## Calculated formation energy and mean nearest-neighbour distance for a set of crystals of two elements

We report formation energy and mean nearest-neighbour distance of 12 crystals of two elements, all computed with PBEsol using VASP.

\begin{tabular}{lrrr}
\hline
crystal & structure & formation energy (eV/atom) & mean nearest-neighbour distance (Å) \\
\hline
GaCl2 & Pnna & -1.0322 & 2.3296 \\
NiSi2 & CdI2 type & -0.2330 & 2.3455 \\
Mo2B & I4/mcm & -0.3587 & 2.3641 \\
CuGe2 & I4/mcm & 0.1070 & 2.5911 \\
ScOs2 & P6\_3/mmc & -0.3662 & 2.6813 \\
Re3W & P-6m2 & 0.1405 & 2.7252 \\
TiSe & CsCl type & -0.9582 & 2.7343 \\
PdBi2 & P31m & -0.2289 & 2.7790 \\
CdTe & P6\_3mc & -0.3767 & 2.8105 \\
ZrCd3 & Cu3Au type & -0.1393 & 3.0714 \\
Na2Tl & P6/mmm & -0.0693 & 3.1704 \\
BaIn2 & P4/nmm & -0.4739 & 3.2302 \\
\hline
\end{tabular}

Formation energy and mean nearest-neighbour distance show no clear relation in this table. Re3W has the highest formation energy (0.1405 eV/atom), GaCl2 the lowest (−1.0322 eV/atom).